**Table of effective electron mass and band gap: crystals that contain zirconium**

For 7 crystals that contain zirconium I calculated the effective electron mass and band gap with PBEsol, using GPAW. The results are in the table. The structures were relaxed beforehand with PBE, not with the method used here.

```
crystal              electron mass (mₑ)  band gap (eV)
ZrSiO4 (F-43m)                     0.67          4.999
ZrHfTiSiO8 (I-4m2)                 1.70          3.641
ZrHfSnO6 (P3m1)                    0.65          2.408
Ba3ZrSn2O9 (Cmmm)                  0.29          1.784
Ba3ZrSn2O9 (P4/mmm)                0.23          1.175
ZrSn3S8 (R-3m)                     0.47          0.570
Zr2HfGeS8 (C222)                   0.47          0.473
```

As a rule in this table, a larger band gap goes together with a larger effective electron mass. I note Ba3ZrSn2O9 (P4/mmm) against Zr2HfGeS8 as an exception: the band gap is 1.175 eV vs. 0.473 eV, so the band gap of Ba3ZrSn2O9 (P4/mmm) is larger, while its effective electron mass, 0.23 mₑ, is smaller than the 0.47 mₑ I get for Zr2HfGeS8.

I get the largest band gap for ZrSiO4, at 4.999 eV, and the smallest band gap for Zr2HfGeS8, at 0.473 eV. Taking only the 4 crystals that contain tin, I get a mean band gap of 1.484 eV, against 3.038 eV for all other entries.